Densities of states near the Fermi level in a set of crystals that contain gold

This table holds calculated densities of states near the Fermi level for 13 crystals that contain gold. The method was PBE+D4, run in CP2K. Bear in mind that the mean atomic mass is not a computed value. The formula fixes it.

```
crystal        structure  mean atomic mass (u)  DOS within 0.2 eV of the Fermi level (states/eV per atom)
TlAuP2               R3m                 115.8                                                      0.618
AuSe           rock salt                 138.0                                                      0.463
Li2AuAsTe4         P-42m                  99.5                                                      0.431
Ga2Au       antifluorite                 112.1                                                      0.310
ZnAu                R-3m                 131.2                                                      0.303
CuAu2           P6_3/mmc                 152.5                                                      0.301
MgAuBi            P4/nmm                 143.4                                                      0.299
Li2AuAs          Heusler                  71.4                                                      0.295
CdAu           CsCl type                 154.7                                                      0.248
SrAuSi3             I4mm                  73.8                                                      0.247
LiAu           CsCl type                 102.0                                                      0.245
AlAu2           P6_3/mmc                 140.3                                                      0.220
Li2AuP          P6_3/mmc                  60.5                                                      0.070
```

There is no clear link between density of states near the Fermi level and mean atomic mass in this table. A near match in density of states near the Fermi level (0.248 states/eV per atom for CdAu, 0.247 states/eV per atom for SrAuSi3) does not mean a near match in mean atomic mass. Here it is 154.7 u against 73.8 u.